### Crystals of space group Pm that contain phosphorus: transverse speed of sound, formation energy and lattice parameter a

Here 9 crystals of space group Pm that contain phosphorus are set side by side by their transverse speed of sound, formation energy and lattice parameter a. Every value was computed with SevenNet-l3i5 using SevenNet 0.13.0.

```
crystal      transverse speed of sound (km/s)  formation energy (eV/atom)  a (Å)
Al2Ga2PN3                                 3.7                       -0.63   5.43
Ga4In2Sb5P                                1.9                       -0.16   7.62
Ta2NbAs2P                                 1.9                       -0.35   5.37
MnFe3Co4P4                                2.8                       -0.59   5.71
Al4PN3                                    4.8                       -1.02   5.35
AlGa3PN3                                  3.4                       -0.43   5.49
Rb2Cd8As5P                                1.6                       -0.25   7.90
TaWMo2As2P2                               2.6                       -0.48   5.72
Ga4Sb2AsP                                 2.3                       -0.24   5.91
```

Broadly speaking, a higher formation energy goes hand in hand with a lower transverse speed of sound in this table. Not every crystal follows suit. Although Ga4In2Sb5P exceeds Rb2Cd8As5P in formation energy, with -0.16 eV/atom against -0.25 eV/atom, its transverse speed of sound of 1.9 km/s is higher than that of Rb2Cd8As5P, which is 1.6 km/s. The highest transverse speed of sound in the table belongs to Al4PN3, at 4.8 km/s, while Rb2Cd8As5P sits at the other end with 1.6 km/s.